# Crystals of space group I4_1/amd compared by volumes per atom

The table lists the volumes per atom of 19 crystals of space group I4_1/amd, calculated with LDA in GPAW 26.7.0. Unlike the calculated properties, the mean atomic mass requires nothing beyond the formula.

```
crystal  mean atomic mass (u)  volume per atom (Å³)
SiSn2                      89                 22.29
AlSb                       74                 21.95
SrSi2                      48                 21.57
SiGe2                      58                 21.37
GaCuSe2                    73                 17.30
LiAg                       57                 14.81
LaVO4                      42                 14.47
HfO2                       70                 13.59
Ta2N                      125                 12.67
YVO4                       34                 12.63
YPO4                       31                 11.53
Cu4O3                      43                 11.39
LiInO2                     38                 10.51
GeO2                       35                 10.30
V2N                        39                 10.19
LiScO2                     21                  9.68
LiGaO2                     27                  8.62
SiO2                       20                  8.54
LiAlO2                     16                  7.68
```

No crystal in the table exceeds the volume per atom of SiSn2, which is 22.29 Å³, and none falls below that of LiAlO2, which is 7.68 Å³. As a rule, a higher mean atomic mass goes with a larger volume per atom, though not in every case. Compare Ta2N (mean atomic mass 125 u, volume per atom 12.67 Å³) with SrSi2 (mean atomic mass 48 u, volume per atom 21.57 Å³). The mean atomic mass is higher for Ta2N, but the volume per atom is smaller, contrary to the tendency. Of the crystals in the table, 11 contain oxygen. Their mean volume per atom is 10.81 Å³, against 17.77 Å³ for the remaining crystals. In the series LiAlO2 7.68 Å³, LiGaO2 8.62 Å³, LiInO2 10.51 Å³, one element is replaced at each step by the next element down its group, and the volume per atom increases every time. With mean atomic masses of 58 u and 57 u, SiGe2 and LiAg are almost equal in mean atomic mass. Their volumes per atom, 21.37 Å³ and 14.81 Å³, are not.